**Table of energy above the bulk, ionisation energy and mean nearest-neighbour distance: single layers**

Here we compare 10 single layers by their energy above the bulk, ionisation energy and mean nearest-neighbour distance. The values are not measured but calculated, with rev-vdW-DF2 in CP2K.

| crystal | energy above the bulk (J/m²) | ionisation energy (eV) | mean nearest-neighbour distance (Å) |
|---|---|---|---|
| HfTiN2Cl2 | 0.236 | 6.61 | 2.1888 |
| ScAgP2S6 | 0.319 | 6.38 | 2.1787 |
| PtSnS4 | 0.374 | 6.36 | 2.4459 |
| AlPN2 | 0.310 | 6.28 | 1.7222 |
| NbS2Cl2 | 0.270 | 5.85 | 2.3468 |
| WMoSe2S2 | 0.376 | 5.62 | 2.4567 |
| TiS3 | 0.385 | 5.61 | 2.2630 |
| W2SeS3 | 0.427 | 5.52 | 2.4339 |
| MoTe2 | 0.376 | 4.99 | 2.7532 |
| SnSb2Te4 | 0.384 | 4.98 | 3.1045 |

- The mean nearest-neighbour distance ranges from 1.7222 Å for AlPN2 to 3.1045 Å for SnSb2Te4.
- Crystals with a higher ionisation energy mostly have a smaller mean nearest-neighbour distance.
- Compare PtSnS4 with TiS3. The ionisation energy of PtSnS4 is 6.36 eV, that of TiS3 5.61 eV, and yet the mean nearest-neighbour distance of PtSnS4 (2.4459 Å) is larger than that of TiS3 (2.2630 Å).